### Survey of formation energy, density, mean nearest-neighbour distance and band gap across crystals of space group Fm-3m that contain fluorine

The table below gives the formation energy, density, mean nearest-neighbour distance and band gap of 13 crystals of space group Fm-3m that contain fluorine, calculated with PBEsol in GPAW.

\begin{tabular}{lrrrr}
\hline
crystal & formation energy (eV/atom) & density (g/cm³) & mean nearest-neighbour distance (Å) & band gap (eV) \\
\hline
Na2TlWF6 & -1.8821 & 4.6 & 2.31 & 0.00 \\
K2TlWF6 & -2.0417 & 4.9 & 2.33 & 0.00 \\
Rb2TlWF6 & -2.0782 & 5.6 & 2.34 & 0.00 \\
Cs2TlWF6 & -2.1260 & 6.2 & 2.35 & 0.00 \\
K2HgBiF6 & -2.1303 & 4.8 & 2.48 & 0.00 \\
NaAsF6 & -2.3643 & 2.6 & 1.83 & 5.12 \\
ScInTl2F6 & -2.5330 & 6.1 & 2.30 & 1.75 \\
Rb2AlAuF6 & -2.5673 & 5.4 & 2.14 & 1.27 \\
Rb2KVF6 & -2.8520 & 3.6 & 2.24 & 0.00 \\
KNa2ScF6 & -3.0798 & 2.3 & 2.27 & 5.20 \\
K2SiF6 & -3.1558 & 2.8 & 1.97 & 7.46 \\
K3ScF6 & -3.2649 & 2.6 & 2.28 & 6.30 \\
RbKCa2F6 & -3.4329 & 3.1 & 2.40 & 6.36 \\
\hline
\end{tabular}

A mean band gap of 0.00 eV is found for the 4 crystals that contain tungsten, and one of 3.72 eV for those that do not. Taken as a whole, the table suggests that a smaller band gap usually accompanies a higher formation energy. NaAsF6 and Rb2KVF6 illustrate an exception: the formation energy of NaAsF6 (-2.3643 eV/atom) is higher than that of Rb2KVF6 (-2.8520 eV/atom), but the band gap of NaAsF6 (5.12 eV) is larger than that of Rb2KVF6 (0.00 eV).